### The elastic constant C44, density and lattice parameter a of crystals with the bcc structure

The elastic constant C44, density and lattice parameter a of 12 crystals with the bcc structure were computed with PET-MAD-S 1.6. UPET was used for all runs, and the table shows the results.

| crystal | C44 (GPa) | density (g/cm³) | a (Å) |
|---|---|---|---|
| W | 121.54 | 19.2 | 3.1706 |
| Mo | 102.41 | 10.1 | 3.1621 |
| Cr | 96.09 | 7.5 | 2.8391 |
| Zr | 32.16 | 6.5 | 3.5923 |
| V | 16.37 | 6.3 | 2.9980 |
| Li | 10.12 | 0.5 | 3.4960 |
| Ba | 9.02 | 3.6 | 5.0126 |
| Tl | 4.99 | 11.1 | 3.9380 |
| In | 3.83 | 7.2 | 3.7527 |
| K | 3.09 | 0.9 | 5.3224 |
| Nb | 2.27 | 8.5 | 3.3156 |
| Cs | 0.78 | 1.9 | 6.1724 |

At the top of the range in elastic constant C44 is W, with 121.54 GPa. At the bottom is Cs, with 0.78 GPa. Crystals with a larger lattice parameter a mostly have a lower elastic constant C44. Compare Ba with Nb. The lattice parameter a is 5.0126 Å for Ba and 3.3156 Å for Nb. The elastic constant C44 is 9.02 GPa for Ba and 2.27 GPa for Nb, so it is higher for the crystal with the larger lattice parameter a.